I ran BLYP calculations in VASP on 7 films that contain germanium to get their minimum direct gap, ionisation energy and electron affinity. The table gives the results. Before these calculations I relaxed the structures with PBEsol.

```
crystal           crystal structure                    film  minimum direct gap (eV)  ionisation energy (eV)  electron affinity (eV)
ZrGeO4(001)                  I4_1/a                   5.3 Å                    3.819                     7.3                     3.6
Ge3N4(0001)                       –   8 Å, N at the surface                    0.779                     5.8                     5.0
GeS(11-20)                      R3m                   5.6 Å                    0.724                     4.4                     3.8
Ge15Sb2N18(0001)                  –  8 Å, Sb at the surface                    0.700                     4.9                     4.2
GeTe(11-20)                     R3m                   6.2 Å                    0.670                     4.5                     4.0
SiGeP2(010)                      Cm                   6.9 Å                    0.574                     4.7                     4.3
SnGeSiC(11-20)                  R3m                   7.5 Å                    0.287                     4.2                     4.0
```

The ionisation energy ranges from 4.2 eV for SnGeSiC(11-20) to 7.3 eV for ZrGeO4(001). I see the ionisation energy and the minimum direct gap rising together in most cases: a crystal with a higher ionisation energy usually has a larger minimum direct gap. Compare SiGeP2(010) with GeS(11-20): the first has the higher ionisation energy (4.7 eV against 4.4 eV) and still the smaller minimum direct gap (0.574 eV against 0.724 eV).